The table lists elastic constant C44, density, Debye temperature and mean nearest-neighbour distance for 9 crystals of two elements, calculated with EAM in LAMMPS.

| crystal | structure | C44 (GPa) | density (g/cm³) | elastic Debye temperature (K) | mean nearest-neighbour distance (Å) |
|---|---|---|---|---|---|
| Ag5Pt | P-3m1 | 29.15 | 12.397 | 227 | 2.820 |
| NiPd | WC type | 34.74 | 10.332 | 298 | 2.654 |
| FePd | NiAs type | 36.25 | 10.122 | 304 | 2.658 |
| Ta5Co11 | P4mm | 115.56 | 12.718 | 356 | 2.581 |
| CoCu3 | P-6m2 | 37.46 | 8.815 | 357 | 2.534 |
| Co5Pd | R32 | 56.55 | 9.377 | 362 | 2.531 |
| TiW4 | R-3m | 117.43 | 16.006 | 368 | 2.736 |
| Ni2Cu7 | P-31m | 47.06 | 8.855 | 369 | 2.534 |
| Co5Cu3 | P-6m2 | 47.17 | 8.808 | 379 | 2.511 |

- Where the Debye temperature is higher, the mean nearest-neighbour distance is usually smaller.
- An exception: TiW4 has the higher Debye temperature (368 K against 356 K for Ta5Co11) but a larger mean nearest-neighbour distance (2.736 Å against 2.581 Å).
- Co5Cu3 shows the highest Debye temperature here (379 K), while Ag5Pt shows the lowest (227 K).